Minimum direct gaps calculated for crystals with the wurtzite structure

Calculations with HSE06 in VASP give the minimum direct gaps of the 14 crystals with the wurtzite structure listed in the table below. A word on the structures: they were relaxed with PBE before the calculations reported here. One column stands apart: the mean atomic mass is fixed by the formula and is not a result of the calculations.

| crystal | mean atomic mass (u) | minimum direct gap (eV) |
|---|---|---|
| BeO | 13 | 9.3 |
| LiCl | 21 | 7.3 |
| MgS | 28 | 4.5 |
| AlP | 29 | 3.2 |
| ZnO | 41 | 2.4 |
| BAs | 43 | 2.9 |
| ZnS | 49 | 3.3 |
| AlAs | 51 | 2.4 |
| MgSe | 52 | 3.5 |
| LiI | 67 | 5.4 |
| BeTe | 68 | 3.5 |
| ZnSe | 72 | 2.3 |
| CdSe | 96 | 1.5 |
| HgS | 116 | 0.4 |

A larger minimum direct gap mostly goes together with a lower mean atomic mass in this table, although some crystals depart from this. LiI is an exception: its minimum direct gap is larger than that of AlP (5.4 eV against 3.2 eV), yet its mean atomic mass is higher, 67 u against 29 u. Another departure concerns BeTe and ZnO. Although BeTe has the larger minimum direct gap of the two, 3.5 eV as opposed to 2.4 eV, it shows the higher mean atomic mass: 68 u against 41 u for ZnO.